Calculated mean nearest-neighbour distance and maximum zone-centre phonon frequency without LO shift for crystals that contain carbon

I calculated the mean nearest-neighbour distance and maximum zone-centre phonon frequency without LO shift of 17 crystals that contain carbon with PET-OMat-S in UPET, and the results are in the table below. Unlike the other columns, the mean atomic mass was not calculated but taken from the formula.

| crystal | structure | mean atomic mass (u) | mean nearest-neighbour distance (Å) | max. phonon at Γ, no LO shift (cm⁻¹) |
|---|---|---|---|---|
| Li6SeC | P-6m2 | 16.58 | 2.18 | 559.8 |
| KMnCO3F | P-6m2 | 24.72 | 1.74 | 1448.8 |
| TiC | WC type | 29.94 | 2.21 | 414.4 |
| Si2GeSnC2 | Cm | 45.26 | 2.03 | 754.0 |
| TiRu2CN2 | I4/mmm | 48.34 | 2.06 | 784.3 |
| ZrSi2SnC2 | P3m1 | 48.35 | 2.05 | 863.5 |
| MoC | rock salt | 53.98 | 2.18 | 359.5 |
| HfSi3Ge2C2 | Amm2 | 54.00 | 2.07 | 769.3 |
| Hf2Ti3CN4 | C2/m | 56.86 | 2.16 | 698.1 |
| SrAs2C | R-3m | 62.37 | 2.14 | 1073.5 |
| InC | rock salt | 63.42 | 2.41 | 369.5 |
| TiWC2 | P-6m2 | 63.93 | 2.08 | 671.2 |
| TaNbC2 | Cm | 74.47 | 2.23 | 649.5 |
| RuWCN | P-6m2 | 77.73 | 2.15 | 608.1 |
| Ta2NbCN2 | Imm2 | 82.47 | 2.10 | 709.5 |
| Ti2Ta3Sn2C3 | P3m1 | 91.20 | 2.24 | 663.0 |
| ZrTaC | P3m1 | 94.73 | 2.24 | 603.3 |

KMnCO3F has the highest maximum zone-centre phonon frequency without LO shift in the table, 1448.8 cm⁻¹, and MoC the lowest, 359.5 cm⁻¹. On the whole, the mean nearest-neighbour distance tends to be smaller where the maximum zone-centre phonon frequency without LO shift is higher. Compare SrAs2C and Si2GeSnC2: the maximum zone-centre phonon frequency without LO shift is higher for SrAs2C (1073.5 cm⁻¹, against 754.0 cm⁻¹), but the mean nearest-neighbour distance is larger (2.14 Å, against 2.03 Å).